Table: energy above the bulk and electron affinity for sheets that contain magnesium

For 10 sheets that contain magnesium we calculated the energy above the bulk and electron affinity with PBE+D3(BJ) in VASP 6.6.1, and the results are in the table below.

| crystal | form | energy above the bulk (J/m²) | electron affinity (eV) |
|---|---|---|---|
| Mg4H2O5 | single layer | 0.746 | 1.01 |
| MgH2O2 | single layer | 0.597 | 1.20 |
| Mg2H2O3 | 3 layers | 0.569 | 1.01 |
| MgSbSe3 | 2 layers | 0.368 | 4.94 |
| MgI2 | 4 layers | 0.223 | 2.75 |
| MgCl2 | 4 layers | 0.208 | 2.33 |
| MgBr2 | single layer | 0.206 | 2.47 |
| CaMg2I6 | single layer | 0.206 | 2.77 |
| MgGeBr6 | single layer | 0.199 | 5.49 |
| Mg2SnBr6 | single layer | 0.182 | 3.41 |

If we split the table, the 3 crystals that contain oxygen average 1.07 eV in electron affinity, and the remaining ones 3.45 eV. There is a rough trend that the electron affinity is smaller where the energy above the bulk is higher. MgSbSe3 and MgBr2 do not follow this. The energy above the bulk of MgSbSe3 is higher (0.368 J/m² versus 0.206 J/m²), but its electron affinity of 4.94 eV is larger than the 2.47 eV of MgBr2.